For 6 crystals of space group P4/mmm that contain selenium I ran PBE+rVV10L calculations in VASP 6.6.1. The table shows the resulting mean nearest-neighbour distance and lattice parameter c. The mean atomic mass in the table is taken from the formula and is not a calculation result.

```
crystal        mean nearest-neighbour distance (Å)  c (Å)  mean atomic mass (u)
HfSnSe4                                      2.832  6.966                   102
ZrHfSe4                                      2.831  6.554                    98
HfMoSe4                                      2.751  6.413                    98
HfVSe4                                       2.743  6.363                    91
Ca2TeSe                                      3.079  6.158                    72
NaSc2AgTe2Se2                                2.854  5.872                    79
```

HfSnSe4 has the largest lattice parameter c in the table at 6.966 Å, and NaSc2AgTe2Se2 has the smallest lattice parameter c at 5.872 Å. Crystals with a higher mean atomic mass mostly have a larger lattice parameter c as well, though not in every case. I'd point to NaSc2AgTe2Se2 and Ca2TeSe as one exception. The mean atomic mass is 79 u for NaSc2AgTe2Se2 and 72 u for Ca2TeSe, while the lattice parameter c is 5.872 Å for NaSc2AgTe2Se2 and 6.158 Å for Ca2TeSe, so the lattice parameter c of NaSc2AgTe2Se2 is smaller despite its higher mean atomic mass.